## Formation energy and Young's modulus calculated for crystals that contain silicon

The table contains 11 crystals that contain silicon together with their formation energy and Young's modulus, which were calculated with SevenNet-l3i5 in SevenNet.

```
crystal              formation energy (eV/atom)  Young's modulus (GPa)
Si2Ge3Sn3 (Cm)                             0.07                     61
Mn2Ni4HgSi (R-3m)                         -0.16                     65
Cd3Ni4Si3 (Pm)                            -0.28                     97
V4Co4SiGe3 (P-43m)                        -0.32                     84
PtSi (zinc blende)                        -0.43                     13
HfTiSi4 (F222)                            -0.54                    166
ThLaPt4Si4 (Cmmm)                         -1.05                    107
ScIn3Si4O14 (C2)                          -2.47                    164
SiO2 (I4_1/amd)                           -2.52                    338
Li2SiO3 (Cmc2_1)                          -2.54                    117
Hf3Si2Ge2SnO16 (C2)                       -2.58                    201
```

Crystals with a higher formation energy tended to have a lower Young's modulus. The trend was broken by Mn2Ni4HgSi and PtSi: although the formation energy of Mn2Ni4HgSi (-0.16 eV/atom) was higher than that of PtSi (-0.43 eV/atom), its Young's modulus (65 GPa) was higher than that of PtSi (13 GPa). Of all the crystals in the table, Si2Ge3Sn3 had the highest formation energy (0.07 eV/atom), and Hf3Si2Ge2SnO16 had the lowest formation energy (-2.58 eV/atom).